The table lists the surface energy and mean nearest-neighbour distance of 10 films with (111) faces, calculated with EAM in LAMMPS.

```
crystal     crystal structure    film  surface energy (J/m²)  mean nearest-neighbour distance (Å)
Pd(111)                   fcc  11.2 Å                    1.2                                 2.70
Ta(111)                   bcc  22.0 Å                    2.5                                 2.80
Cu(111)                   fcc  12.6 Å                    1.5                                 2.54
Fe(111)                   bcc  10.6 Å                    2.0                                 2.45
Au(111)                   fcc   7.0 Å                    1.2                                 2.77
Nb(111)                   bcc   8.5 Å                    2.5                                 2.68
Al2Cu(111)       antifluorite  13.2 Å                    1.1                                 2.45
Pt(111)                   fcc  11.5 Å                    1.4                                 2.70
W(111)                    bcc  16.4 Å                    3.3                                 2.70
MgZr3(111)         Cu3Au type   7.7 Å                    1.3                                 3.10
```

Comparing the mean nearest-neighbour distance with the surface energy, no clear pattern appears in these data. The mean nearest-neighbour distance of Pd(111) (2.70 Å) is close to that of Nb(111) (2.68 Å). Their surface energy, however, differs clearly, at 1.2 J/m² against 2.5 J/m².